The table lists the minimum optical phonon frequency, transverse speed of sound and density of states near the Fermi level of 10 crystals that contain nitrogen. All values were calculated with r2SCAN in the unnamed code.

| crystal | min. optical phonon at Γ (cm⁻¹) | transverse speed of sound (km/s) | DOS within 0.2 eV of the Fermi level (states/eV per atom) |
|---|---|---|---|
| Zr3HfN4 (I4/mmm) | 122.77 | 4.3 | 0.305 |
| TiV2MoN4 (P3m1) | 154.64 | 5.7 | 0.520 |
| Zr2TiNbN4 (P4/mmm) | 150.35 | 4.8 | 0.412 |
| Hf2TiCN2 (P-3m1) | 116.31 | 4.1 | 0.334 |
| HfNb2VN4 (P-6m2) | 105.83 | 4.4 | 0.235 |
| VW3N4 (P-6m2) | 81.19 | 3.8 | 0.426 |
| TiMoN2 (P6_3/mmc) | 129.05 | 5.4 | 0.595 |
| ZrTi2NbN4 (P4mm) | 147.31 | 5.0 | 0.405 |
| HfVN2 (Pmmn) | 138.35 | 3.9 | 0.437 |
| Ti2VC2N (I4mm) | 236.43 | 6.3 | 0.417 |

In most cases, the crystal with the higher transverse speed of sound also has the higher minimum optical phonon frequency. HfNb2VN4 and HfVN2 go against this tendency. The transverse speed of sound of HfNb2VN4 is higher, at 4.4 km/s against 3.9 km/s. Yet its minimum optical phonon frequency is lower, at 105.83 cm⁻¹ against 138.35 cm⁻¹.

Not every crystal here has necessarily been made. The calculations cannot tell us which ones can be. Some exist only on paper.